**Cadmium-doped crystals that contain antimony: calculated substitution energy, change in volume per atom and distance to the site's neighbours**

Listed below are the calculated substitution energy, change in volume per atom and distance to the site's neighbours of 10 cadmium-doped crystals that contain antimony. All values come from PET-OMat-S calculations carried out in UPET 0.3.1.

| crystal | crystal structure | defect | substitution energy (eV) | change in volume (%) | mean distance to neighbours (Å) |
|---|---|---|---|---|---|
| Al2GaSb3 | P3m1 | Cd-doped, cell of 24 atoms | 0.575 | 1.299 | 2.80 |
| GaAlSb2 | Cm | Cd-doped, −1.5% biaxial strain in the (11-20) plane, cell of 32 atoms | 0.504 | 0.573 | 2.78 |
| SrMg2Sb2 | P-3m1 | Cd-doped, cell of 30 atoms | 0.572 | 0.143 | 2.94 |
| Ti4Sb3 | I-43d | Cd-doped, cell of 28 atoms | 1.391 | -0.139 | 2.92 |
| InSb | Cmcm | Cd-doped, cell of 24 atoms | 0.044 | -0.238 | 3.16 |
| InAlSb2 | R3m | Cd-doped, cell of 28 atoms | 0.369 | -0.278 | 2.81 |
| AlIn2Sb3 | P3m1 | Cd-doped, cell of 36 atoms | 0.355 | -0.318 | 2.82 |
| GaInSb2 | P3m1 | Cd-doped, cell of 36 atoms | 0.330 | -0.367 | 2.80 |
| Al3InSb3As | R3m | Cd-doped, cell of 32 atoms | 0.303 | -0.464 | 2.77 |
| GaIn2Sb3 | P3m1 | Cd-doped, cell of 24 atoms | 0.362 | -0.492 | 2.81 |

The substitution energy is highest for Cd-doped Ti4Sb3, at 1.391 eV, and lowest for Cd-doped InSb, at 0.044 eV. The table shows a tendency for the change in volume per atom to be larger in crystals whose substitution energy is higher. An exception is found in Cd-doped GaIn2Sb3 and Cd-doped InSb: although the substitution energy of Cd-doped GaIn2Sb3 is higher (0.362 eV against 0.044 eV), its change in volume per atom is smaller than that of Cd-doped InSb (-0.492 % against -0.238 %). The defects are neutral, and their energies refer to atoms exchanged with the pure elements.